Crystals of two elements, calculated Fermi velocity and density of states near the Fermi level

Calculations with rev-vdW-DF2 in VASP 6.6.1 gave Fermi velocity and density of states near the Fermi level for 9 crystals of two elements, as tabulated below. Geometries come from an earlier relaxation with PBE. Mean atomic mass is taken from the formula and is not an output of the calculations.

```
crystal               mean Fermi velocity (×10⁵ m/s)  DOS within 0.2 eV of the Fermi level (states/eV per atom)  mean atomic mass (u)
CoCu (Cmmm)                                     3.09                                                        1.1                 61.24
ScPt3 (Cu3Au type)                              3.84                                                        0.7                157.55
W3Mo (P2/m)                                     7.25                                                        0.5                161.87
CuPt (Cmmm)                                     7.55                                                        0.4                129.31
Ir2P (antifluorite)                             9.81                                                        0.3                138.47
Si2Sn (antifluorite)                           10.35                                                        0.6                 58.29
Si2Sn (P6/mmm)                                 10.79                                                        0.6                 58.29
Si2Sn (I4/mmm)                                 11.70                                                        0.5                 58.29
Al3Ga (C2/m)                                   12.34                                                        0.4                 37.67
```

Of all entries, Al3Ga shows the highest Fermi velocity and CoCu the lowest: 12.34 ×10⁵ m/s against 3.09 ×10⁵ m/s. Mean atomic mass and Fermi velocity tend to move in opposite directions: where mean atomic mass is higher, Fermi velocity is usually lower.

Compare W3Mo and CoCu: W3Mo has the higher mean atomic mass (161.87 u, 61.24 u), yet its Fermi velocity of 7.25 ×10⁵ m/s is higher than that of CoCu, 3.09 ×10⁵ m/s. The 3 crystals that contain silicon have a mean Fermi velocity of 10.95 ×10⁵ m/s. The others average 7.31 ×10⁵ m/s.